### Formation energy and net spin moment per atom for a set of crystals that contain manganese

PBE calculations performed in VASP provide the formation energy and net spin moment per atom of the 10 crystals that contain manganese collected here.

<table>
<tr><th>crystal</th><th>structure</th><th>formation energy (eV/atom)</th><th>net moment per atom (μB)</th></tr>
<tr><td>Ca3Mn2Zn2As4</td><td>C2/m</td><td>-0.537</td><td>0.00</td></tr>
<tr><td>Rb5MnSi2</td><td>P6_3/mmc</td><td>0.294</td><td>0.00</td></tr>
<tr><td>Mn4Pt3Si</td><td>C2</td><td>-0.322</td><td>0.02</td></tr>
<tr><td>MnCu7Bi4</td><td>Amm2</td><td>0.124</td><td>0.28</td></tr>
<tr><td>Ta3Mn2Ga6</td><td>Pmmn</td><td>-0.169</td><td>0.39</td></tr>
<tr><td>Y2Mn11Co6C3</td><td>R-3m</td><td>-0.031</td><td>0.60</td></tr>
<tr><td>YMnO3</td><td>P6_3/mmc</td><td>-2.675</td><td>0.80</td></tr>
<tr><td>MgMn6Ge6</td><td>P6/mmm</td><td>-0.151</td><td>0.94</td></tr>
<tr><td>Mn2Ni3Cu3</td><td>P-4m2</td><td>-0.039</td><td>1.15</td></tr>
<tr><td>MnFe2Ni9</td><td>Cmmm</td><td>-0.103</td><td>1.22</td></tr>
</table>

The highest formation energy in the table belongs to Rb5MnSi2 (0.294 eV/atom), the lowest formation energy to YMnO3 (-2.675 eV/atom). Neither a rising nor a falling trend of the net spin moment per atom with the formation energy can be identified in these data.